Computed density and formation energy for crystals that contain niobium

What follows are the calculated density and formation energy of 14 crystals that contain niobium. The method was r2SCAN+D3(BJ), and the program was the unnamed code.

| crystal | density (g/cm³) | formation energy (eV/atom) |
|---|---|---|
| SrCa3Nb2O9 (P-3m1) | 4.008 | -3.07 |
| TaNbS4 (P-6m2) | 5.791 | -1.28 |
| Ta3NbS8 (P-3m1) | 6.362 | -1.27 |
| Nb3MoS8 (Imm2) | 4.561 | -1.22 |
| NbSeS (R3m) | 5.428 | -1.13 |
| Nb2W2MoS10 (Cm) | 5.854 | -1.12 |
| NbMo3S8 (Pmm2) | 4.851 | -1.11 |
| NbWMo2S8 (Imm2) | 5.508 | -1.10 |
| HfTaNbC3 (Imm2) | 11.805 | -0.89 |
| Nb3ReSe8 (Cm) | 7.064 | -0.88 |
| TiNbSe (P4/nmm) | 6.652 | -0.87 |
| NbWMo2Se8 (Pmm2) | 7.324 | -0.77 |
| NbPtSe3S (P3m1) | 7.176 | -0.74 |
| NbBiC2 (P6_3mc) | 7.088 | 0.68 |

- The density and the formation energy mostly move together. A higher density usually comes with a higher formation energy.
- Ta3NbS8 and NbMo3S8 break the pattern. The density of Ta3NbS8, 6.362 g/cm³, is higher than the 4.851 g/cm³ of NbMo3S8. Even so, its formation energy is lower: -1.27 eV/atom against -1.11 eV/atom.
- At the top of the density scale sits HfTaNbC3, with 11.805 g/cm³. At the bottom sits SrCa3Nb2O9, with 4.008 g/cm³.
- Split the table in two. The 3 crystals that contain tantalum average 7.986 g/cm³ in density, and the remaining ones average 5.956 g/cm³.